**Calculated formation energy and static permittivity of crystals of three elements**

Below are 6 crystals of three elements. The formation energy and static permittivity shown for them are PBEsol results from VASP.

\begin{tabular}{lrr}
\hline
crystal & formation energy (eV/atom) & static relative permittivity \\
\hline
Mg3ZnF8 (Pmmm) & -3.25 & 5.85 \\
CaCO3 (Pnma) & -2.35 & 10.19 \\
Na2WO4 (spinel) & -2.17 & 6.01 \\
YAl2N3 (P3m1) & -1.30 & 11.61 \\
KGaSe2 (I-42d) & -0.90 & 11.09 \\
Be2CdN2 (P-3m1) & -0.52 & 27.18 \\
\hline
\end{tabular}

In the table, Be2CdN2 has the highest formation energy. That value is -0.52 eV/atom. At the other end sits Mg3ZnF8, with -3.25 eV/atom. The formation energy and the static permittivity tend to move together. A higher formation energy usually comes with a higher static permittivity. There can be exceptions. Na2WO4 and CaCO3 break the pattern. The formation energy of Na2WO4 is higher: -2.17 eV/atom against -2.35 eV/atom. But its static permittivity is lower: 6.01 against 10.19.